**Calculated formation energy and band gap of crystals that contain hafnium**

We look at 8 crystals that contain hafnium. The table gives their formation energy and band gap. The values were calculated in ABINIT with LDA. The band gaps here come from LDA. These are usually smaller than measured band gaps. Keep in mind that calculations of this kind cannot tell us whether every crystal here can be made. Some are known only on paper.

\begin{tabular}{lrrr}
\hline
crystal & structure & formation energy (eV/atom) & band gap (eV) \\
\hline
HfSiO4 & I-4m2 & -3.38 & 4.0 \\
SrHf2PbO6 & P4/mmm & -3.32 & 3.3 \\
SrHf2ZnO6 & P4/mmm & -3.02 & 0.4 \\
HfWO5 & Pmn2\_1 & -3.00 & 0.7 \\
Zr2Hf2TiN5 & I4mm & -2.20 & 0.0 \\
HfVN2 & P-6m2 & -1.73 & 0.0 \\
Zr2HfC3 & I4/mmm & -0.98 & 0.0 \\
HfGaAu2 & Heusler & -0.46 & 0.0 \\
\hline
\end{tabular}

HfGaAu2 has the highest formation energy in the table, -0.46 eV/atom. The lowest formation energy belongs to HfSiO4, with -3.38 eV/atom. Sort the crystals by band gap. The formation energy then mostly falls. So a larger band gap tends to mean a lower formation energy. The trend fails for HfWO5 and SrHf2ZnO6. Their band gap values are 0.7 eV and 0.4 eV. Their formation energy values are -3.00 eV/atom and -3.02 eV/atom. The formation energy of HfWO5 is higher, although its band gap is larger. Split the table in two. The 4 crystals that contain oxygen have a mean formation energy of -3.18 eV/atom. The rest have -1.34 eV/atom.